# Calculated maximum gap near the Fermi level and change in volume per atom of point defects in crystals that contain magnesium

Using the unnamed code at the PBEsol level, the maximum gap near the Fermi level and change in volume per atom were computed for 13 point defects in crystals that contain magnesium, and the table below reports them.

```
crystal    crystal structure                      defect  max. gap near the Fermi level (eV)  change in volume (%)
Mg2C            antifluorite  Se-doped, cell of 48 atoms                                 0.5                   2.4
MgCd3Te4                 R3m                      25% As                                 0.5                  −5.6
Mg5Zn3O8                 R3m                     4.17% F                                 1.8                   1.9
MgAl2O4                 Cmcm  Se-doped, cell of 70 atoms                                 3.2                   3.3
BaMgF4                Cmc2_1  Zn-doped, cell of 24 atoms                                 5.9                   0.5
MgSiO3                  Cmcm                      25% Bi                                 3.5                  27.5
Mg2GeO4               spinel  In-doped, cell of 56 atoms                                 3.1                   2.1
MgH2SeO5                C2/c  Zn-doped, cell of 36 atoms                                 3.5                  −0.2
MgCN2               P6_3/mmc                       25% B                                 3.2                   0.2
Mg2Cd3Se5              I-4m2  Bi-doped, cell of 50 atoms                                 0.6                   1.2
Mg7ZnS8                 Cmmm  Ag-doped, cell of 48 atoms                                 1.3                   0.2
MgZn2O3                   Cm                      25% In                                 0.7                   7.1
Mg2Pd3O8              P6_3mc  Ir-doped, cell of 26 atoms                                 0.2                   0.7
```

Sorting the table by change in volume per atom does not bring the maximum gap near the Fermi level into any recognisable order. Of the crystals in the table, Zn-doped BaMgF4 has the largest maximum gap near the Fermi level, at 5.9 eV, and Ir-doped Mg2Pd3O8 the smallest maximum gap near the Fermi level, at 0.2 eV.